**Crystals that contain tellurium: density, minimum optical phonon frequency, net spin moment per atom and maximum zone-centre phonon frequency without LO shift**

We ran PBEsol in the unnamed plane-wave code on 11 crystals that contain tellurium. What came out is the density, minimum optical phonon frequency, net spin moment per atom and maximum zone-centre phonon frequency without LO shift you see in the table.

| crystal | density (g/cm³) | min. optical phonon at Γ (cm⁻¹) | net moment per atom (μB) | max. phonon at Γ, no LO shift (cm⁻¹) |
|---|---|---|---|---|
| SrReTeO6 (P312) | 6.25 | -119 | 0.11 | 703 |
| Mn2Cd3Te5 (R-3m) | 7.14 | 27 | 0.90 | 166 |
| SrCoTeO (Cmcm) | 5.81 | 34 | 0.20 | 597 |
| Mn2GaAgTe4 (I-42m) | 5.55 | 36 | 1.22 | 198 |
| Mn2TeSe (R3m) | 4.86 | 37 | 2.40 | 224 |
| MnGaInTe4 (I-4) | 5.65 | 48 | 0.71 | 204 |
| CrIn2TeO8 (Cmmm) | 6.33 | 89 | 0.17 | 743 |
| NaCoTeO (R3m) | 5.99 | 97 | 0.48 | 367 |
| VTe2 (CdI2 type) | 7.15 | 108 | 0.18 | 293 |
| SrMnTeO6 (P312) | 5.06 | 124 | 0.33 | 672 |
| CrTe (NiAs type) | 7.14 | 127 | 1.69 | 229 |

The net spin moment per atom runs from 0.11 μB for SrReTeO6 up to 2.40 μB for Mn2TeSe. Put the maximum zone-centre phonon frequency without LO shift next to the net spin moment per atom. Mostly, when one goes up, the other goes down.

Here's an exception. The maximum zone-centre phonon frequency without LO shift of Mn2TeSe, 224 cm⁻¹, is higher than the 166 cm⁻¹ of Mn2Cd3Te5. Even so, the net spin moment per atom of Mn2TeSe is larger: 2.40 μB, where Mn2Cd3Te5 has 0.90 μB. Put SrMnTeO6 and VTe2 side by side as well. Maximum zone-centre phonon frequency without LO shift: 672 cm⁻¹ for SrMnTeO6, 293 cm⁻¹ for VTe2. So SrMnTeO6 is the one with the higher maximum zone-centre phonon frequency without LO shift. Net spin moment per atom: 0.33 μB for SrMnTeO6, 0.18 μB for VTe2. Here the net spin moment per atom of SrMnTeO6 is the larger one. Mean net spin moment per atom: 0.26 μB for the 5 crystals that contain oxygen, 1.18 μB for the others. Let's read the phonon table. Any frequency below zero is an imaginary frequency. When one shows up, this form of the structure is not stable.